# Survey of crystals of space group Pnma with respect to formation energy, band gap and net spin moment per atom

The table below lists the formation energy, band gap and net spin moment per atom of 11 crystals of space group Pnma, calculated with PBE in Quantum ESPRESSO.

```
crystal   formation energy (eV/atom)  band gap (eV)  net moment per atom (μB)
Cs2Mo                           1.58          0.000                      1.84
FeB                            -0.35          0.000                      0.60
MnIrSi                         -0.54          0.000                      1.18
MnNiP                          -0.56          0.000                      0.75
MnCoP                          -0.64          0.000                      1.00
NbCrP                          -0.75          0.000                      0.48
CdCoO3                         -0.82          0.000                      0.28
NbMnP                          -0.86          0.000                      0.35
BiFeO3                         -1.16          0.000                      0.79
LiMnAsO4                       -1.52          0.769                      0.71
LiMnPO4                        -2.12          2.208                      0.71
```

The formation energy ranges from -2.12 eV/atom for LiMnPO4 to 1.58 eV/atom for Cs2Mo. A higher formation energy mostly goes together with a smaller band gap in this table. For the 4 crystals that contain oxygen, the formation energy averages -1.41 eV/atom. The corresponding figure for the other crystals is -0.30 eV/atom.